For 13 point defects in crystals that contain antimony, the outward shift of the neighbours and maximum shift of a host atom were calculated with PBE+D3(BJ) using VASP and are given below.

```
crystal       crystal structure                                                                        defect  mean outward shift of neighbours (Å)  max. shift of a host atom (Å)
InBi2SbTe6                  R3m                                    Te vacancy (site 1 of 6), cell of 29 atoms                                 0.292                          0.298
Hg2Sb2Te5                 P-3m1                            Hg-on-Te antisite (next to 6 Hg), cell of 36 atoms                                 0.065                          0.094
Sb2Te3                     R-3m   Te-on-Sb antisite, −1% biaxial strain in the (0001) plane, cell of 35 atoms                                 0.038                          0.077
Sb2Se3                     Pnma                             Se-on-Sb antisite (6-fold site), cell of 40 atoms                                 0.019                          0.370
BiSb3Se6                    R3m                                    Sb vacancy (site 1 of 3), cell of 29 atoms                                −0.001                          0.257
Sb2S3                      R-3m  S-on-Sb antisite, +1.5% biaxial strain in the (0001) plane, cell of 35 atoms                                −0.005                          0.153
AlGaSbAs                    R3m                                           Al-on-Ga antisite, cell of 28 atoms                                −0.009                          0.019
Bi2Sb2Te3Se3                R3m                   Te-on-Bi antisite (next to 3 Se and 3 Te), cell of 30 atoms                                −0.020                          0.159
Sb4Te3Se3                    Cm                                    Sb vacancy (site 3 of 4), cell of 29 atoms                                −0.026                          0.229
Sb2As2Te3Se3                R3m                                    Te vacancy (site 1 of 3), cell of 29 atoms                                −0.048                          0.212
Sb6Te8Se                     Cm                                    Sb vacancy (site 1 of 6), cell of 29 atoms                                −0.056                          0.243
Sb4Te5Se                     P1                             Sb-on-Te antisite (site 1 of 5), cell of 30 atoms                                −0.132                          0.150
Sb4Se3S3                     Pm                                    Se vacancy (site 5 of 6), cell of 39 atoms                                −0.244                          0.260
```

The largest outward shift of the neighbours belongs to the Te vacancy in InBi2SbTe6 (0.292 Å), the smallest to the Se vacancy in Sb4Se3S3 (−0.244 Å). No consistent trend connects the outward shift of the neighbours with the maximum shift of a host atom here.